The following table reports calculated elastic constant C11, density and transverse speed of sound for 9 crystals of four elements, obtained with PET-OMat-S in UPET.

```
crystal      structure  C11 (GPa)  density (g/cm³)  transverse speed of sound (km/s)
ZnCd2Hg3Te6       P3m1      56.01             6.46                              1.50
BaZrPI             R3m      75.44             5.41                              1.96
ErYCdHg          F-43m      78.68             9.18                              1.66
GaInAsP           P3m1      99.31             4.80                              2.56
AlIn5As3P3        P3m1     100.78             4.71                              2.51
AlGaBAs3          P3m1     132.78             4.51                              3.18
LiMg4B3N6        Im-3m     198.99             2.47                              4.54
TiCoNi3Si10        R3m     208.57             4.51                              3.46
CoNiPtSi6         I4mm     217.78             6.32                              2.58
```

The highest density in the table belongs to ErYCdHg (9.18 g/cm³) and the lowest density to LiMg4B3N6 (2.47 g/cm³). For the majority of entries, a crystal whose density is higher than that of another has a lower transverse speed of sound. For CoNiPtSi6 and AlIn5As3P3 the trend is reversed: CoNiPtSi6 has the higher density of the two (6.32 g/cm³ against 4.71 g/cm³), while its transverse speed of sound is higher (2.58 km/s against 2.51 km/s).

These results do not indicate whether each crystal can be prepared, and some of the structures exist only on paper.